**Computed values of density, maximum atomic spin moment and mean nearest-neighbour distance for crystals of space group P-6m2**

Listed below are the calculated density, maximum atomic spin moment and mean nearest-neighbour distance of 10 crystals of space group P-6m2. All values come from PBEsol calculations carried out in VASP 6.6.1.

<table>
<tr><th>crystal</th><th>density (g/cm³)</th><th>max. spin moment of an atom (μB)</th><th>mean nearest-neighbour distance (Å)</th></tr>
<tr><td>Fe2SiGe</td><td>6.71</td><td>1.2</td><td>2.3770</td></tr>
<tr><td>Sc2NiGeN4</td><td>4.83</td><td>0.0</td><td>1.9889</td></tr>
<tr><td>NbV4MoC6</td><td>6.67</td><td>0.0</td><td>2.1176</td></tr>
<tr><td>Mn2TeSe</td><td>6.69</td><td>3.8</td><td>2.6629</td></tr>
<tr><td>MnZnTe2</td><td>5.57</td><td>4.2</td><td>2.6769</td></tr>
<tr><td>Eu2CuAgAs2</td><td>8.16</td><td>6.6</td><td>2.7135</td></tr>
<tr><td>Mn3Fe3Ge2</td><td>8.69</td><td>1.7</td><td>2.4719</td></tr>
<tr><td>Sc7V</td><td>3.41</td><td>1.3</td><td>3.0298</td></tr>
<tr><td>Ta3Mn3Sn2</td><td>12.12</td><td>1.8</td><td>2.6909</td></tr>
<tr><td>VAg2PbO4</td><td>7.20</td><td>1.1</td><td>2.0768</td></tr>
</table>

The mean nearest-neighbour distance broadly follows the maximum atomic spin moment: where the maximum atomic spin moment is larger, the mean nearest-neighbour distance is mostly larger too. One exception concerns Mn2TeSe and Sc7V. The maximum atomic spin moment is larger for Mn2TeSe (3.8 μB) than for Sc7V (1.3 μB), while the mean nearest-neighbour distance of Mn2TeSe, at 2.6629 Å, is smaller than that of Sc7V, at 3.0298 Å. Among the crystals listed, 3 contain vanadium. Their mean maximum atomic spin moment is 0.8 μB, compared with 2.8 μB for the rest.